Here we have 14 crystals that contain nitrogen, and the table gives their band gaps as we calculate them with AM05 in Elk 10.4.9. The structures we start from come out of an earlier relaxation with PBEsol, not with the method used here. We don't compute the mean atomic mass. It follows directly from the chemical formula.

| crystal | structure | band gap (eV) | mean atomic mass (u) |
|---|---|---|---|
| ZrN | rock salt | 0.0 | 52.62 |
| Y3AlN4 | Cmmm | 0.3 | 43.72 |
| ZrTaCN | P3m1 | 0.0 | 74.55 |
| Cu2CN2 | I4/mmm | 0.4 | 33.42 |
| HfGeN2 | P4/mmm | 0.0 | 69.78 |
| ScAlN2 | P4/mmm | 0.6 | 24.99 |
| Y3GaN4 | Cmmm | 0.5 | 49.06 |
| HfN | rock salt | 0.0 | 96.25 |
| ScAl2InN4 | P3m1 | 1.6 | 33.72 |
| NbN | NiAs type | 0.0 | 53.46 |
| TaNb5N6 | P-62m | 0.0 | 60.79 |
| YScAlN3 | P3m1 | 0.2 | 33.81 |
| AlN | rock salt | 4.6 | 20.49 |
| BN | wurtzite | 5.0 | 12.41 |

Band gap and mean atomic mass tend to pull in opposite directions here: a larger band gap usually comes with a lower mean atomic mass. Take Y3GaN4 and YScAlN3. The band gap of Y3GaN4 is larger, 0.5 eV against 0.2 eV, but its mean atomic mass, 49.06 u, is higher than that of YScAlN3, 33.81 u.